Table of mean nearest-neighbour distance and band gap for films with (100) faces that contain lead

We calculated the mean nearest-neighbour distance and band gap of 10 films with (100) faces that contain lead. The method was PBEsol, and the program was GPAW 26.7.0.

```
crystal          crystal structure                     film  mean nearest-neighbour distance (Å)  band gap (eV)
Sc3Pb(100)                  I4/mmm                    4.3 Å                                 3.01          0.000
GePbTe2(100)                     –  12 Å, Pb at the surface                                 2.95          0.000
MgZnPb2(100)                     –  11 Å, Zn at the surface                                 3.06          0.000
GaSn2Pb2(100)                 P2/c                    6.1 Å                                 2.82          0.000
Ta9Ga4Pb2(100)                   –  10 Å, Pb at the surface                                 2.65          0.000
MgPb(100)                     Pmma                   10.7 Å                                 3.14          0.000
GePbSeS(100)                Pmn2_1                    8.1 Å                                 2.58          0.840
SnPb2TeSe2(100)               Imm2                    4.4 Å                                 2.81          0.948
Cd2PbS3(100)                  Imm2                    6.3 Å                                 2.54          1.527
PbBrF(100)                  P4/nmm                    8.3 Å                                 2.54          3.262
```

Crystals with a larger mean nearest-neighbour distance mostly have a smaller band gap. There are exceptions. Compare SnPb2TeSe2(100) and Ta9Ga4Pb2(100): mean nearest-neighbour distance 2.81 Å and 2.65 Å, band gap 0.948 eV and 0.000 eV. Here the crystal with the larger mean nearest-neighbour distance has the larger band gap, against the trend.